## Change in volume per atom and density of states near the Fermi level of point defects in crystals that contain niobium

Here are 12 point defects in crystals that contain niobium with their change in volume per atom and density of states near the Fermi level. Every value comes from a PBEsol calculation in the unnamed plane-wave code.

```
crystal     crystal structure                                           defect  change in volume (%)  DOS within 0.4 eV of the Fermi level (states/eV per atom)
Nb2AlMo2C3           P6_3/mmc                                            25% W                  0.04                                                       0.46
Nb2C                CdI2 type  11.1% N, −1% biaxial strain in the (0001) plane                 -0.24                                                       0.46
NbB2                   P6/mmm                                         6.25% Al                  4.68                                                       0.32
Sr2TiNbO6              P4/mmm                       Pb-doped, cell of 40 atoms                  5.68                                                       0.21
NbSi2                  P6_422                       Zr-doped, cell of 27 atoms                  1.28                                                       0.31
TaNbP2                     Cm                       Ge-doped, cell of 36 atoms                  0.60                                                       0.29
NbAsP                    C2/m                       Cl-doped, cell of 36 atoms                  0.90                                                       0.23
HfNb3Mo2N6               P3m1                                          16.7% O                  3.22                                                       0.41
Ta2NbVN4                 P3m1                                            25% W                 -0.28                                                       0.31
NbC                 rock salt                        P-doped, cell of 54 atoms                  1.66                                                       0.38
Ta5NbN6                    Pm                       Sb-doped, cell of 24 atoms                  1.81                                                       0.15
TaNbVN3                   P-6                                          16.7% S                  8.59                                                       0.40
```

Knowing the density of states near the Fermi level here tells you little about the change in volume per atom.